### A table of sheets that contain phosphorus with density of states near the Fermi level, energy above the bulk, mean nearest-neighbour distance and layer spacing

Here are 6 sheets that contain phosphorus. We calculated their density of states near the Fermi level, energy above the bulk, mean nearest-neighbour distance and layer spacing with PBE+D3(BJ), using the unnamed code.

| crystal | form | DOS within 0.2 eV of the Fermi level (states/eV per atom) | energy above the bulk (J/m²) | mean nearest-neighbour distance (Å) | layer spacing (Å) |
|---|---|---|---|---|---|
| TiGePTe2 | 2 layers | 0.4 | 0.59 | 2.65 | 9.970 |
| WPI | 3 layers | 0.4 | 1.43 | 2.56 | 6.230 |
| MoPI | 2 layers | 0.5 | 1.33 | 2.55 | 6.219 |
| MoPBr | 4 layers | 0.4 | 1.14 | 2.49 | 6.078 |
| As4P3I3 | 4 layers | 0.3 | 0.39 | 2.46 | 7.152 |
| NiPS3 | 2 layers | 0.2 | 0.39 | 2.13 | 6.190 |

For the density of states near the Fermi level, the two ends are MoPI at 0.5 states/eV per atom and NiPS3 at 0.2 states/eV per atom. Now compare the density of states near the Fermi level with the energy above the bulk. A higher density of states near the Fermi level mostly comes with a higher energy above the bulk. But look at MoPI and WPI. MoPI has the higher density of states near the Fermi level, 0.5 states/eV per atom against 0.4 states/eV per atom. Yet its energy above the bulk is lower: 1.33 J/m² against 1.43 J/m².